Calculated surface energy and mean nearest-neighbour distance are given for 15 films with (001) faces. The calculations were done with PBE in VASP 6.6.1.

| crystal | crystal structure | film | surface energy (J/m²) | mean nearest-neighbour distance (Å) |
|---|---|---|---|---|
| YIn2N3(001) | Immm | 19.9 Å | 1.90 | 2.32 |
| NiSi(001) | Pnma | 8.5 Å | 1.89 | 2.28 |
| AlNi(001) | Pmmn | 15.3 Å | 1.21 | 2.45 |
| GeSnO4(001) | P2_1/c | 9.9 Å | 1.18 | 1.90 |
| YSc4N5(001) | I4/m | 6.9 Å | 1.07 | 2.22 |
| MgGeO3(001) | C2/m | 11.9 Å | 0.86 | 1.88 |
| InN(001) | rock salt | 9.4 Å | 0.74 | 2.33 |
| YAs(001) | rock salt | 14.6 Å | 0.65 | 2.88 |
| YSb(001) | rock salt | 15.5 Å | 0.53 | 3.06 |
| PdSb2(001) | Pa-3 | 13.1 Å | 0.53 | 2.66 |
| ZnP2(001) | P2_1/c | 3.7 Å | 0.52 | 2.17 |
| ScSe(001) | rock salt | 10.9 Å | 0.29 | 2.72 |
| KNaTe(001) | Pnma | 14.1 Å | 0.27 | 3.21 |
| NaBr(001) | rock salt | 15.1 Å | 0.12 | 2.98 |
| TlI(001) | rock salt | 10.7 Å | 0.06 | 3.48 |

When the crystals are compared, a higher surface energy is usually matched by a smaller mean nearest-neighbour distance. YIn2N3(001) is an exception. Its surface energy is higher than that of MgGeO3(001) (1.90 J/m² against 0.86 J/m²). Yet its mean nearest-neighbour distance, 2.32 Å, is larger than that of MgGeO3(001), 1.88 Å. At the top of the range in mean nearest-neighbour distance stands TlI(001), with 3.48 Å. At the bottom stands MgGeO3(001), with 1.88 Å.